Calculated values of entropy at 298 K, density and Grüneisen parameter for 8 crystals that contain gallium follow. All runs used PBEsol in VASP.

```
crystal     structure  entropy at 298 K (J/(K·mol of atoms))  density (g/cm³)  Grüneisen parameter at 300 K
GaIn2Sb3         P3m1                                   42.6             5.64                          0.67
Al3GaSb4        P-4m2                                   34.6             4.54                          0.56
GaAl3N4            Pm                                   11.7             4.01                          0.79
GaAs        NiAs type                                   42.2             6.36                          2.19
TaGaNi2       Heusler                                   37.0            11.87                          2.31
GaAs      zinc blende                                   33.0             5.29                          0.75
AlGa2As3        I-4m2                                   31.3             4.75                          0.69
TaGa2          P6/mmm                                   37.8            11.30                          2.13
```

Where the entropy at 298 K is higher, the density is mostly higher as well. GaIn2Sb3 runs against this: its entropy at 298 K is higher than that of TaGaNi2 (42.6 J/(K·mol of atoms) against 37.0 J/(K·mol of atoms)), but its density is lower (5.64 g/cm³ against 11.87 g/cm³).